# Comparing crystals of space group R3m by minimum direct gap, density, mean nearest-neighbour distance and formation energy

This page gives calculated minimum direct gap, density, mean nearest-neighbour distance and formation energy for 9 crystals of space group R3m. The calculations were done in VASP 6.6.1 at the HSE06 level.

| crystal | minimum direct gap (eV) | density (g/cm³) | mean nearest-neighbour distance (Å) | formation energy (eV/atom) |
|---|---|---|---|---|
| BeHg2PbTe4 | 0.9 | 6.8 | 2.73 | -0.23 |
| ZnHg2PbTe4 | 0.8 | 6.8 | 2.82 | -0.32 |
| AgBiSe2 | 2.1 | 6.3 | 2.70 | -0.22 |
| ZnAlSbSe | 1.0 | 4.6 | 2.52 | -0.55 |
| ZnAlAsSe | 2.4 | 4.5 | 2.44 | -0.75 |
| CuSiAsS | 1.3 | 4.3 | 2.22 | -0.38 |
| Sc2ZnO4 | 4.7 | 4.2 | 2.02 | -3.04 |
| ZnAlPSe | 3.1 | 3.9 | 2.38 | -0.78 |
| Sc4ZnAs4S | 2.1 | 3.6 | 2.54 | -1.04 |

There is a rough trend that the mean nearest-neighbour distance is smaller where the minimum direct gap is larger. The trend breaks for AgBiSe2 and ZnAlSbSe. AgBiSe2 has a minimum direct gap of 2.1 eV and ZnAlSbSe one of 1.0 eV, yet the mean nearest-neighbour distance is 2.70 Å for AgBiSe2 and 2.52 Å for ZnAlSbSe, so larger for AgBiSe2.

ZnAlAsSe and CuSiAsS are a further case. With a minimum direct gap of 2.4 eV against 1.3 eV, ZnAlAsSe has the larger minimum direct gap, and still its mean nearest-neighbour distance is larger: 2.44 Å for ZnAlAsSe, 2.22 Å for CuSiAsS. The largest mean nearest-neighbour distance in the table belongs to ZnHg2PbTe4 (2.82 Å), the smallest mean nearest-neighbour distance to Sc2ZnO4 (2.02 Å). Replacing one element by the next one down its group raises the mean nearest-neighbour distance each time (ZnAlPSe 2.38 Å, ZnAlAsSe 2.44 Å, ZnAlSbSe 2.52 Å).